Using UPET 0.3.1 with PET-OMAD-S, I calculated the density, formation energy and shear modulus of 12 crystals that contain boron, and these are the values.

```
crystal,density (g/cm³),formation energy (eV/atom),shear modulus (GPa)
AlBN2 (R3m),3.3,-1.057,148.5
TaNbB2 (Amm2),11.0,-0.861,183.5
AlBAsN (R3m),4.3,-0.611,87.8
InBN2 (I-42d),6.7,-0.389,120.5
LaB2C2 (P4/mbm),5.4,-0.347,106.5
HfAl3B8 (P6/mmm),5.4,-0.251,116.9
Al8InBSb4As6 (Pm),4.3,-0.143,30.2
Al5B2As7 (R3m),4.0,-0.138,41.4
AlIn4BP6 (P3m1),4.3,-0.069,28.5
Ga2InBAs4 (Pm),5.5,-0.057,38.8
In2BP3 (P3m1),4.5,0.105,30.9
B4Sb3P (P-43m),5.7,0.237,72.3
```

Crystals with a higher formation energy mostly have a lower shear modulus. B4Sb3P and Al8InBSb4As6 go against this. B4Sb3P has the higher formation energy of the two (0.237 eV/atom against -0.143 eV/atom), but its shear modulus of 72.3 GPa is higher than the 30.2 GPa of Al8InBSb4As6. At the top of the range in formation energy is B4Sb3P with 0.237 eV/atom, at the bottom AlBN2 with -1.057 eV/atom.